Below are PBE values of elastic constant C12, elastic constant C11, Debye temperature and density for 7 crystals of two elements, all calculated with Quantum ESPRESSO.

| crystal | C12 (GPa) | C11 (GPa) | elastic Debye temperature (K) | density (g/cm³) |
|---|---|---|---|---|
| ZnSe (wurtzite) | 42.71 | 94.53 | 264.83 | 5.1 |
| GeS (R3m) | 28.90 | 101.82 | 299.06 | 4.1 |
| Au2Pb (cubic Laves) | 73.64 | 112.98 | 143.46 | 14.9 |
| NbZn3 (Cu3Au type) | 91.34 | 199.06 | 408.11 | 7.9 |
| Ni3Pt (Cu3Au type) | 162.22 | 286.46 | 394.23 | 12.6 |
| AlF3 (ReO3 type) | 38.38 | 289.28 | 735.84 | 2.9 |
| WO3 (ReO3 type) | 43.74 | 613.96 | 590.90 | 6.9 |

- Au2Pb has the highest density (14.9 g/cm³) and AlF3 the lowest density (2.9 g/cm³).
- A higher density mostly goes with a higher elastic constant C12, though not in every case.
- Compared with AlF3, GeS has a higher density (4.1 g/cm³ versus 2.9 g/cm³) and yet a lower elastic constant C12 (28.90 GPa versus 38.38 GPa).